### Crystals that contain oxygen: net spin moments per atom

Listed are 6 crystals that contain oxygen with their net spin moments per atom, as calculated with optB86b-vdW+U in VASP 6.6.1. All structures are those obtained by prior relaxation with r2SCAN. The column for mean atomic mass reflects the formula alone, not the calculations.

| crystal | structure | mean atomic mass (u) | net moment per atom (μB) |
|---|---|---|---|
| TiMnO3 | R3c | 30.16 | 0.00 |
| Ba6Ni5O15 | R32 | 52.21 | 0.08 |
| V2MnO4 | spinel | 31.55 | 0.14 |
| Ti2MnO4 | spinel | 30.67 | 0.43 |
| MnAl2O4 | spinel | 24.70 | 0.71 |
| MnFe2O4 | spinel | 32.95 | 0.71 |

Across the table, mean atomic mass does not follow net spin moment per atom in any evident way.